Calculated values (MACE-MPA-0+D3(BJ), MACE) of the transverse speed of sound, volume per atom, Poisson's ratio and longitudinal speed of sound are tabulated for 10 crystals that contain hafnium.

```
crystal,structure,transverse speed of sound (km/s),volume per atom (Å³),Poisson's ratio,longitudinal speed of sound (km/s)
Sr2HfPbO6,P4/m,3.19,14.334,0.2645,5.6
HfSiGeSnO8,Pm,4.07,10.527,0.2736,7.3
RbScHf2O6,Amm2,3.19,13.981,0.2819,5.8
HfCd2GeO6,R3,3.19,11.618,0.2902,5.9
HfO2,rutile,3.34,12.574,0.2951,6.2
HfGe5N4O6,Cm,3.32,11.459,0.3046,6.3
Hf5SiN8,R-3m,2.99,12.147,0.3183,5.8
HfTiPb2O6,Amm2,2.35,13.556,0.3271,4.6
Zr3HfO8,Cm,2.93,15.047,0.3670,6.4
Hf4Si3GeO16,P-43m,2.40,23.768,0.4148,6.3
```

Where the volume per atom is larger, the transverse speed of sound is mostly lower. Against the tendency, the transverse speed of sound of Sr2HfPbO6 is higher than that of Hf5SiN8 (3.19 km/s against 2.99 km/s), although Sr2HfPbO6 has the larger volume per atom (14.334 Å³ against 12.147 Å³). The volume per atom of Hf4Si3GeO16, 23.768 Å³, is the largest volume per atom in the table. At the other end stands HfSiGeSnO8 with 10.527 Å³.